Densities of states near the Fermi level, computed for crystals of three elements

GPAW 26.7.0 calculations with SCAN supplied the densities of states near the Fermi level of the 8 crystals of three elements tabulated below. Structural relaxation preceded these calculations and was done with rev-vdW-DF2. Unlike the other columns, the mean atomic mass requires no calculation beyond the formula.

| crystal | structure | DOS within 0.2 eV of the Fermi level (states/eV per atom) | mean atomic mass (u) |
|---|---|---|---|
| Ga2Ge2S5 | P-3m1 | 0.08 | 49.45 |
| Si4GeC3 | Pmm2 | 0.11 | 27.63 |
| SiGe3C2 | P3m1 | 0.28 | 45.00 |
| SiPb3C2 | P3m1 | 0.29 | 112.28 |
| WPbSe4 | P2/m | 0.31 | 117.82 |
| WSnSe4 | P2/m | 0.33 | 103.07 |
| GePb4C3 | Pmm2 | 0.42 | 117.18 |
| NbBiCl | P3m1 | 0.51 | 112.45 |

NbBiCl shows the highest density of states near the Fermi level in the table (0.51 states/eV per atom), while Ga2Ge2S5 shows the lowest (0.08 states/eV per atom). Crystals with a higher mean atomic mass tend to have a higher density of states near the Fermi level as well. Compared with NbBiCl, WPbSe4 has a higher mean atomic mass, 117.82 u against 112.45 u. Even so, its density of states near the Fermi level of 0.31 states/eV per atom is lower than that of NbBiCl, 0.51 states/eV per atom. Similar mean atomic mass does not imply similar density of states near the Fermi level: SiPb3C2 (112.28 u, 0.29 states/eV per atom) and NbBiCl (112.45 u, 0.51 states/eV per atom) show this.